This table collects calculated Fermi velocity, density of states near the Fermi level and mean nearest-neighbour distance for 15 crystals that contain copper, obtained with r2SCAN+rVV10 as implemented in VASP. Mean atomic masses were obtained from the formulas, not from the calculations.

```
crystal,structure,mean Fermi velocity (×10⁵ m/s),DOS within 0.2 eV of the Fermi level (states/eV per atom),mean nearest-neighbour distance (Å),mean atomic mass (u)
CuO,P4/nmm,5.269,0.447,1.93,39.8
Nb3Cu,Cmmm,4.373,0.795,2.71,85.6
SrCuO2,P4/mmm,6.929,0.173,2.11,45.8
Cu2Pd,I4/mmm,9.139,0.255,2.49,77.8
InCuAu2,P4/mmm,12.538,0.270,2.84,143.1
CuIr,P4/mmm,3.514,1.466,2.63,127.9
Al2Cu,antifluorite,11.874,0.268,2.48,39.2
ZnCu,Fd-3m,13.549,0.237,2.52,64.5
CuBr2,CdI2 type,1.706,1.010,2.56,74.5
ZnCu,CsCl type,13.456,0.234,2.52,64.5
CuAgPdSn,F-43m,11.186,0.300,2.75,99.1
Ni2CuSn,F-43m,6.519,0.523,2.56,74.9
ZrCu,CsCl type,2.927,1.382,2.81,77.4
InCuAgPd,F-43m,11.686,0.313,2.74,98.2
Cu2O,antifluorite,1.096,1.328,2.20,47.7
```

On the whole, the Fermi velocity runs against the density of states near the Fermi level, with a higher density of states near the Fermi level usually accompanied by a lower Fermi velocity. This does not hold for InCuAu2 and SrCuO2. The density of states near the Fermi level of InCuAu2 is higher (0.270 states/eV per atom against 0.173 states/eV per atom), while its Fermi velocity is higher (12.538 ×10⁵ m/s against 6.929 ×10⁵ m/s). Of all entries, ZnCu (Fd-3m) has the highest Fermi velocity (13.549 ×10⁵ m/s) and Cu2O the lowest (1.096 ×10⁵ m/s).